Computed maximum zone-centre phonon frequency without LO shift, minimum optical phonon frequency and band gap for a set of crystals of four elements

For 6 crystals of four elements, the table reports maximum zone-centre phonon frequency without LO shift, minimum optical phonon frequency and band gap as obtained from calculations with PBE. These calculations were carried out in VASP 6.6.1.

| crystal | structure | max. phonon at Γ, no LO shift (cm⁻¹) | min. optical phonon at Γ (cm⁻¹) | band gap (eV) |
|---|---|---|---|---|
| Rb2TaNbO6 | P4/mmm | 729.4 | -277 | 1.5 |
| Zr3Ru2WSi3 | Amm2 | 400.9 | 121 | 0.0 |
| La2MgP2Te | P-6m2 | 484.7 | 33 | 1.3 |
| SrGaGeH | P3m1 | 1089.2 | 109 | 0.4 |
| CoPt3Si3Ge | Pm | 434.7 | 56 | 0.0 |
| AlAgPtIr | P4mm | 309.6 | 71 | 0.0 |

Where the band gap is larger, the maximum zone-centre phonon frequency without LO shift is usually higher as well. A counterexample is found in Rb2TaNbO6 and SrGaGeH. With 1.5 eV against 0.4 eV, Rb2TaNbO6 has the larger band gap. With 729.4 cm⁻¹ against 1089.2 cm⁻¹, its maximum zone-centre phonon frequency without LO shift is still lower than that of SrGaGeH.

The table lists imaginary phonon frequencies as negative numbers. Any such value indicates that the structure is not stable as it stands.